# Calculated density of states near the Fermi level and work function of films that contain nickel

Using SIESTA 5.4.2 at the PBE level, we have calculated the density of states near the Fermi level and work function of 9 films that contain nickel. The results are collected in the table below. The geometries used here were obtained from earlier relaxations with LDA.

```
crystal         crystal structure    film  DOS within 0.2 eV of the Fermi level (states/eV per atom)  work function (eV)
NiRu(100)                    C2/m   4.2 Å                                                        1.8                 4.8
NiPdSiGe(010)              Pmn2_1  11.1 Å                                                        0.5                 4.6
CoNiSi4(11-20)               R-3m   3.7 Å                                                        0.5                 4.5
Al3NiPd(11-20)               P3m1   8.1 Å                                                        0.4                 4.4
InNiCu(11-20)                P3m1   4.2 Å                                                        0.7                 4.3
Fe3NiB2(110)                 Fmm2   5.3 Å                                                        0.7                 4.3
Ni3Sn4(001)                  C2/m   9.9 Å                                                        0.6                 4.0
AlNi(10-11)                P6/mmm   4.8 Å                                                        0.6                 3.9
Ta2Ni(101)                 I4/mcm   3.8 Å                                                        1.1                 3.7
```

The density of states near the Fermi level and the work function do not appear to be related in any systematic way here. NiRu(100) shows the largest work function of the set (4.8 eV). At the other end lies Ta2Ni(101), with 3.7 eV.